## Calculated minimum direct gaps of crystals of space group P3m1

This table collects 7 crystals of space group P3m1 together with their minimum direct gaps. The values come from calculations with HSE06, run in VASP. A different method, PBE, was used earlier to relax the crystal structures. You do not need a calculation for the mean atomic mass: it comes straight from the formula.

```
crystal     minimum direct gap (eV)  mean atomic mass (u)
Si2GeC3                       4.277                    27
ScAl2GaN4                     4.235                    28
Si2SnC3                       3.443                    35
ScGa2N3                       3.073                    38
Si2PbC3                       1.674                    50
La3Sc2InN6                    1.456                    59
InBSbP                        1.108                    70
```

The order of the crystals by mean atomic mass is exactly the order by minimum direct gap, turned around. A word of caution: whether all of these crystals can be made is not something these calculations can show. Some of them are only on paper.